**Mean nearest-neighbour distance and surface energy of films with (001) faces: calculated values**

Listed below are 15 films with (001) faces together with their mean nearest-neighbour distance and surface energy. These quantities were computed with PBEsol, and the calculations were run in VASP.

```
crystal,crystal structure,film,mean nearest-neighbour distance (Å),surface energy (J/m²)
NiAs2(001),C2/c,13.1 Å,2.2816,1.214
Co2SiGe(001),P2_1,13.5 Å,2.2905,2.218
In(001),I4/mmm,8.6 Å,3.2645,0.553
AlCo(001),P2_13,11.4 Å,2.3603,2.403
BaGeO3(001),P2_12_12_1,6.4 Å,1.9288,0.382
NiPd2IrGe2(001),P-4m2,19.1 Å,2.4538,1.410
Ta(001),bcc,19.7 Å,2.7994,2.742
NiAuSn(001),I4/mmm,6.3 Å,2.6399,0.765
Co(001),fcc,5.2 Å,2.4233,2.992
Fe2Ni(001),Cmcm,6.8 Å,2.4173,2.704
Pt(001),fcc,17.6 Å,2.7500,2.274
Ni3Sn4(001),C2/m,10.0 Å,2.5368,1.076
TiO2(001),P2_1/c,7.4 Å,1.8291,0.885
NbS2(001),I4_1/amd,4.8 Å,2.3615,0.632
NiSi(001),Pmmn,14.0 Å,2.3282,2.150
```

Of all the entries, In(001) shows the largest mean nearest-neighbour distance (3.2645 Å), while TiO2(001) shows the smallest mean nearest-neighbour distance (1.8291 Å). In the present set, the surface energy offers no clear indication of the mean nearest-neighbour distance.